Crystals of two elements: minimum optical phonon frequency, mean nearest-neighbour distance and maximum zone-centre phonon frequency without LO shift

Each of the 10 crystals of two elements in this table has its minimum optical phonon frequency, mean nearest-neighbour distance and maximum zone-centre phonon frequency without LO shift given, calculated with MACE-MPA-0 in MACE 0.3.16.

```
crystal,structure,min. optical phonon at Γ (cm⁻¹),mean nearest-neighbour distance (Å),"max. phonon at Γ, no LO shift (cm⁻¹)"
Hf3Nb2,P3m1,-102.14,3.0007,149.69
In2Ru,Fddd,46.37,2.8398,175.95
Pd3Pt2,C2/m,85.19,2.7864,195.77
V6Mo,R-3,157.55,2.5633,248.23
Ge3Pb,Cm,21.49,2.5566,251.79
Ni2Au,Immm,115.18,2.5415,218.82
FeNi4,C2/m,147.92,2.4928,251.53
CoNi3,C2/m,133.98,2.4841,276.00
Mn3Fe5,Cmm2,46.68,2.4087,241.89
SiSe2,I-42d,58.98,2.3111,377.91
```

The mean nearest-neighbour distance ranges from 2.3111 Å for SiSe2 up to 3.0007 Å for Hf3Nb2. Crystals with a higher maximum zone-centre phonon frequency without LO shift mostly have a smaller mean nearest-neighbour distance. Mn3Fe5 and Ge3Pb are one counterexample. The maximum zone-centre phonon frequency without LO shift of Ge3Pb (251.79 cm⁻¹) is higher than that of Mn3Fe5 (241.89 cm⁻¹), but the mean nearest-neighbour distance of Ge3Pb (2.5566 Å) is larger than that of Mn3Fe5 (2.4087 Å).

A word on the phonon table. Negative values mark imaginary frequencies, and a structure with an imaginary frequency is not stable in this form.